### Lattice parameter c and mean nearest-neighbour distance for a set of crystals of space group Pmn2_1

For 12 crystals of space group Pmn2_1, I calculated the lattice parameter c and mean nearest-neighbour distance with vdW-DF-cx in SIESTA 5.4.2. The results are in the table below.

| crystal | c (Å) | mean nearest-neighbour distance (Å) |
|---|---|---|
| OsSnSe | 6.5424 | 2.53 |
| Zn2SeS | 6.4519 | 2.38 |
| OsSnS | 6.3117 | 2.43 |
| NiPtSi2 | 5.8129 | 2.36 |
| ZrTiSi2 | 5.1696 | 2.54 |
| ZrTiN | 5.1650 | 2.14 |
| ZrTaSi2 | 5.1475 | 2.55 |
| HfTiN | 5.0523 | 2.13 |
| TiWO4 | 4.7773 | 1.94 |
| GeSnO4 | 4.6092 | 1.96 |
| Sn2TeSe | 4.5830 | 2.90 |
| Pb2TeSe | 4.4956 | 3.10 |

At 3.10 Å, the mean nearest-neighbour distance of Pb2TeSe is the largest in the table. That of TiWO4, at 1.94 Å, is the smallest. There is no evident connection between the lattice parameter c and the mean nearest-neighbour distance among these crystals.